Crystals of space group P3m1 and their calculated formation energy, density and volume per atom

The formation energy, density and volume per atom of the 9 crystals of space group P3m1 in the following table are calculated values, obtained with rev-vdW-DF2 as implemented in VASP 6.6.1. The mean atomic mass listed in the table is not a result of the calculations but follows directly from the chemical formula.

```
crystal,formation energy (eV/atom),mean atomic mass (u),density (g/cm³),volume per atom (Å³)
TaW3SeS7,-0.961,86.32,7.697,18.622
Al2GaB3N6,-0.449,20.01,4.014,8.279
NbW2MoS8,-1.036,67.75,6.174,18.223
SnPbCO,0.012,88.48,7.639,19.233
HgGe2SnTe5,-0.078,122.51,7.092,28.683
CdGeSb2Te5,-0.156,118.51,6.491,30.318
NbMo3Te5Se3,-0.422,104.64,7.327,23.715
CoNiAsI,0.034,79.86,6.517,20.348
Pt2SnSe3S3,-0.387,93.55,7.378,21.054
```

Of all the crystals in the table, CdGeSb2Te5 shows the largest volume per atom (30.318 Å³) and Al2GaB3N6 the smallest (8.279 Å³). There is a general tendency for the volume per atom to be larger in crystals whose mean atomic mass is higher. The tendency does not hold for every pair. TaW3SeS7 has the higher mean atomic mass (86.32 u against 79.86 u for CoNiAsI), yet its volume per atom of 18.622 Å³ is smaller than that of CoNiAsI, at 20.348 Å³. Among the 3 crystals that contain tellurium, the volume per atom averages 27.572 Å³, whereas the others give a mean of 17.627 Å³.